### Data brief on films that contain arsenic: band gap, ionisation energy and electron affinity

For 7 films that contain arsenic, I give the band gap, ionisation energy and electron affinity below. These are calculated values, obtained with PBE as implemented in VASP. The geometries come from an earlier relaxation with LDA.

```
crystal          crystal structure   film  band gap (eV)  ionisation energy (eV)  electron affinity (eV)
Ga3AsP2(100)                 I-4m2  5.8 Å           0.17                    5.14                     5.0
SbAs(11-20)                    R3m  6.1 Å           0.20                    4.61                     4.4
AlBAs2(11-20)                  R3m  9.1 Å           0.38                    4.87                     4.5
B6AsP2N3(10-10)               P31m  8.7 Å           0.52                    4.44                     3.9
Sn2AsI(11-20)                 R-3m  4.2 Å           0.76                    4.37                     3.6
AlGaSbAs(11-20)               P3m1  8.3 Å           1.05                    5.00                     4.0
LiAsO3(11-20)                  R-3  9.6 Å           2.95                    7.44                     4.5
```

As a rule, the electron affinity is larger where the ionisation energy is higher, with some exceptions. Compare AlGaSbAs(11-20) with SbAs(11-20): AlGaSbAs(11-20) has the higher ionisation energy (5.00 eV versus 4.61 eV), but an electron affinity (4.0 eV) that is smaller than that of SbAs(11-20) (4.4 eV). LiAsO3(11-20) has the highest ionisation energy here (7.44 eV), while Sn2AsI(11-20) has the lowest (4.37 eV).